Crystals that contain iron: density of states near the Fermi level, degree of spin polarisation near the Fermi level and maximum atomic spin moment

Calculations with PBE in VASP gave the density of states near the Fermi level, degree of spin polarisation near the Fermi level and maximum atomic spin moment listed here. The table holds 8 crystals that contain iron. Note on the mass column: it is taken from the formula, not from the calculations.

```
crystal    structure  DOS within 0.2 eV of the Fermi level (states/eV per atom)  degree of spin polarisation (%)  max. spin moment of an atom (μB)  mean atomic mass (u)
Mn2FeSn         Ama2                                                       0.90                            19.25                             1.939                  71.1
V2FeSi       Heusler                                                       1.13                             3.55                             2.064                  46.5
BaHfFe2O6     P4/mmm                                                       0.60                            65.49                             2.450                  52.4
MnFe4Ni2        R-3m                                                       1.54                            22.62                             2.545                  56.5
FeNi2           Cmmm                                                       0.83                            62.25                             2.756                  57.7
Fe2PdPt         P4mm                                                       0.76                            50.56                             2.895                 103.3
Cr2FeAuO4       C2/m                                                       0.34                            98.17                             3.040                  52.6
MnFeSb2O6         Cm                                                       0.35                            52.86                             3.815                  45.0
```

The highest density of states near the Fermi level in the table belongs to MnFe4Ni2. The lowest belongs to Cr2FeAuO4. Compare density of states near the Fermi level and degree of spin polarisation near the Fermi level. In most cases, the crystal with the higher density of states near the Fermi level has the lower degree of spin polarisation near the Fermi level. Compare BaHfFe2O6 with MnFeSb2O6. BaHfFe2O6 has the higher density of states near the Fermi level: 0.60 states/eV per atom against 0.35 states/eV per atom. Its degree of spin polarisation near the Fermi level is higher, though: 65.49 % against 52.86 %. For the 3 crystals that contain oxygen, the mean density of states near the Fermi level comes to 0.43 states/eV per atom. For all other crystals, it comes to 1.03 states/eV per atom.